## The minimum direct gap and formation energy of crystals of space group C2/m

Below are calculated values for 13 crystals of space group C2/m. The table gives the minimum direct gap and formation energy, computed with optB88-vdW in SIESTA.

```
crystal  minimum direct gap (eV)  formation energy (eV/atom)
CuBiCl4                      0.4                     −1.0716
InCuCl4                      0.5                     −1.0581
CdSnO3                       0.5                     −1.5202
MnBiS3                       0.7                     −0.6490
InCu7O4                      0.8                     −0.5164
PtSnS4                       1.2                     −0.5565
NbS2Cl2                      1.2                     −1.3800
AgBiCl4                      1.3                     −1.1320
MgGeO3                       2.1                     −2.2194
LiBiCl4                      2.7                     −1.6491
TiO2                         2.9                     −3.4973
ZrO2                         4.5                     −3.7799
HfO2                         5.0                     −3.8672
```

As a tendency, the formation energy is lower in crystals whose minimum direct gap is larger. Compare InCu7O4 with CuBiCl4. The minimum direct gap is 0.8 eV for InCu7O4 and 0.4 eV for CuBiCl4. The formation energy is −0.5164 eV/atom for InCu7O4 and −1.0716 eV/atom for CuBiCl4, so it is higher for the crystal with the larger minimum direct gap. PtSnS4 and CdSnO3 form one more exception. The minimum direct gap is larger for PtSnS4 (1.2 eV) than for CdSnO3 (0.5 eV). The formation energy, however, is higher for PtSnS4. It is −0.5565 eV/atom, compared with −1.5202 eV/atom for CdSnO3. The mean minimum direct gap is 0.6 eV for the 3 crystals that contain copper, and 2.2 eV for the others.